Calculated with rev-vdW-DF2 in VASP: formation energy, minimum optical phonon frequency and band gap of 13 crystals of three elements. Mean atomic mass is a property of the formula, not a result of these runs.

```
crystal  structure  formation energy (eV/atom)  mean atomic mass (u)  min. optical phonon at Γ (cm⁻¹)  band gap (eV)
MgGa2H8      P-3m1                        0.02                 15.62                            -47.4            3.6
CdPbBr4       P2/m                       -1.10                106.54                             32.1            2.6
SiCO4         Cmmm                       -1.07                 17.35                           -680.9            2.1
MgSn3O4       P4mm                       -1.69                 55.55                             34.5            1.2
Ga2AsBr        R3m                       -0.33                 73.57                             36.3            1.2
CdGeO2        P4mm                       -0.97                 54.26                             77.7            0.8
MgTiSe3       P4mm                       -0.82                 61.82                            -25.9            0.5
WMoO4        P-6m2                       -2.07                 57.30                             23.8            0.4
GeSnS2      P4/nmm                       -0.31                 63.86                            -57.0            0.2
MgSnSe2       P4mm                       -0.60                 75.24                             26.6            0.2
MgAlSi      P4/nmm                       -0.03                 26.46                            120.8            0.0
ZrSiC2         R3m                        0.33                 35.83                            -99.7            0.0
CdFeO2      P4/mmm                       -1.03                 50.06                             98.2            0.0
```

Sorting by band gap does not bring out any clear order in minimum optical phonon frequency. Of all entries, MgAlSi shows the highest minimum optical phonon frequency (120.8 cm⁻¹) and SiCO4 the lowest (-680.9 cm⁻¹).

Any negative value among the phonon frequencies stands for an imaginary frequency. The structure is then not stable in this form.